### Calculated band gap, density and volume per atom for crystals that contain gallium

Calculated with r2SCAN in VASP 6.6.1: band gap, density and volume per atom for 12 crystals that contain gallium.

```
crystal	structure	band gap (eV)	density (g/cm³)	volume per atom (Å³)
Ga4Pt	I4/mmm	0.0	8.616	18.27
Sc2AlGaN4	Pmmm	1.0	4.881	10.32
AlGa5Bi6	Cm	0.0	6.983	32.29
GaAl3N4	I-42m	4.0	4.026	10.66
Ga3InAsP3	Cm	1.4	4.609	22.15
GaIn5P6	P-4m2	1.1	4.637	24.76
AlGaAsN	P3m1	0.0	4.653	16.56
VGaSe2	R-3m	0.0	5.513	20.98
Y2AlGaN4	Cm	1.7	4.718	14.54
Sc2Zr4GaTe2	Amm2	0.0	6.613	21.76
Ga3Re	P4_2/mnm	0.0	8.926	18.39
AlGa2As3	I-4m2	1.4	4.742	22.83
```

- Ga3Re has the highest density at 8.926 g/cm³. GaAl3N4 has the lowest density at 4.026 g/cm³.
- Crystals with a larger band gap mostly have a lower density, with some exceptions.
- One exception: the band gap of Sc2AlGaN4 is larger than that of AlGaAsN, 1.0 eV against 0.0 eV, yet its density, 4.881 g/cm³, is higher than 4.653 g/cm³.
- For the 4 crystals that contain nitrogen, mean density is 4.569 g/cm³. For all others it is 6.330 g/cm³.